**Point defects in crystals that contain oxygen: change in volume per atom and distance to the site's neighbours**

For 17 point defects in crystals that contain oxygen, change in volume per atom and distance to the site's neighbours were calculated with PBE in VASP 6.6.1 and are tabulated below.

| crystal | crystal structure | defect | change in volume (%) | mean distance to neighbours (Å) |
|---|---|---|---|---|
| TiO2 | Pbcn | 25% Nb | 3.678 | 2.0151 |
| LiNbO2 | P6_3/mmc | Ti-doped, +1% biaxial strain in the (0001) plane, cell of 32 atoms | -0.624 | 2.1183 |
| GeSn3O8 | Immm | Cl-doped, cell of 24 atoms | 8.334 | 2.4429 |
| ZrO2 | P4_2/nmc | 6.25% N | 0.712 | 2.0944 |
| Ag2PdO2 | Immm | Li-doped, cell of 35 atoms | -1.581 | 2.0757 |
| ZrHfS3O | Amm2 | N-doped, cell of 24 atoms | 0.353 | 2.0535 |
| Mg2CdO3 | Immm | 16.7% F | 8.278 | 2.3887 |
| BaSrNb2O6 | Fm-3m | Y-doped, cell of 40 atoms | 0.323 | 2.8524 |
| Ba2CaIrO6 | Fm-3m | Pd-doped, cell of 40 atoms | -0.041 | 2.0071 |
| SnO2 | I4_1/amd | Pd-doped, cell of 30 atoms | -1.195 | 2.0366 |
| Y2TaNbO8 | C2 | Al-doped, cell of 24 atoms | -1.281 | 2.4555 |
| MgZn3O4 | I-42m | Fe-doped, cell of 32 atoms | 0.237 | 1.9870 |
| NaCuO2 | C2/m | 8.33% F | 0.579 | 2.0280 |
| SiO2 | C2 | 12.5% Ga | 2.310 | 1.8439 |
| IrO2 | P4_2/mnm | N-doped, cell of 24 atoms | -0.006 | 1.9373 |
| PbTiO3 | P4mm | 8.33% N | -1.049 | 1.8326 |
| WMoO6 | P4mm | Ta-doped, −1.5% biaxial strain in the (001) plane, cell of 32 atoms | 0.915 | 1.9253 |

The distance to the site's neighbours is largest for Y-doped BaSrNb2O6, at 2.8524 Å, and smallest for PbTiO3 with 8.33% N, at 1.8326 Å. Here the distance to the site's neighbours does not follow the change in volume per atom in any evident way. Averaged over the 3 crystals that contain niobium, the distance to the site's neighbours is 2.4754 Å. The remaining crystals average 2.0477 Å.